The table below collects the net spin moment per atom, volume per atom and formation energy for 7 crystals of space group Pbam that contain carbon, computed with PBE+U in VASP. Mean atomic mass is different: there is no calculation behind it, just the chemical formula.

| crystal | net moment per atom (μB) | volume per atom (Å³) | mean atomic mass (u) | formation energy (eV/atom) |
|---|---|---|---|---|
| EuFeC4 | 0.81 | 10.61 | 43 | 0.741 |
| EuCoC4 | 1.02 | 10.94 | 43 | 0.668 |
| EuReC4 | 0.00 | 11.10 | 64 | 0.536 |
| EuMoC4 | 1.17 | 12.17 | 49 | 0.484 |
| GdWC4 | 1.22 | 11.03 | 65 | 0.389 |
| Gd4B2C3 | 3.28 | 18.22 | 76 | -0.162 |
| GdCrB3C | 0.00 | 9.56 | 42 | -0.406 |

There's a trend here: go to a higher mean atomic mass and the volume per atom tends to be larger too. One exception is GdWC4 against EuMoC4: GdWC4 has the higher mean atomic mass (65 u against 49 u), yet its volume per atom is smaller, 11.03 Å³ against 12.17 Å³. If we look down the volume per atom column, Gd4B2C3 has the largest volume per atom, 18.22 Å³, while GdCrB3C has the smallest volume per atom, 9.56 Å³.